For 11 crystals that contain oxygen, the minimum direct gap and effective electron mass were calculated with r2SCAN in VASP 6.6.1 and are given in the table. Relaxation of the crystal structures had been carried out with PBE in advance. Mean atomic masses are taken from the chemical formula and are not results of the calculations.

| crystal | structure | minimum direct gap (eV) | electron mass (mₑ) | mean atomic mass (u) |
|---|---|---|---|---|
| LaLuO3 | P3m1 | 4.95 | 1.171 | 72.4 |
| Sr2SO | R-3m | 3.32 | 0.468 | 55.8 |
| KLaHf2O6 | Fm-3m | 3.17 | 3.770 | 63.1 |
| HfSnPb2O6 | P4/mmm | 2.92 | 0.310 | 80.8 |
| MgTa2SnO8 | Amm2 | 2.77 | 1.076 | 52.7 |
| KPb2IO6 | Fm-3m | 2.61 | 0.414 | 67.6 |
| Zr2SiPbO8 | I-4 | 2.52 | 0.926 | 45.5 |
| AlAgO2 | R3m | 2.03 | 0.350 | 41.7 |
| MgGeO2 | P3m1 | 1.95 | 0.624 | 32.2 |
| SiGeSn2O8 | Immm | 1.81 | 0.232 | 38.8 |
| MnGa2O4 | spinel | 1.60 | 0.278 | 36.9 |

A minimum direct gap of 4.95 eV is calculated for LaLuO3, the largest value in the table. The smallest, 1.60 eV, belongs to MnGa2O4. The mean atomic mass mostly increases along with the minimum direct gap. An exception is Sr2SO: its minimum direct gap is larger than that of HfSnPb2O6 (3.32 eV against 2.92 eV), yet its mean atomic mass is lower (55.8 u against 80.8 u).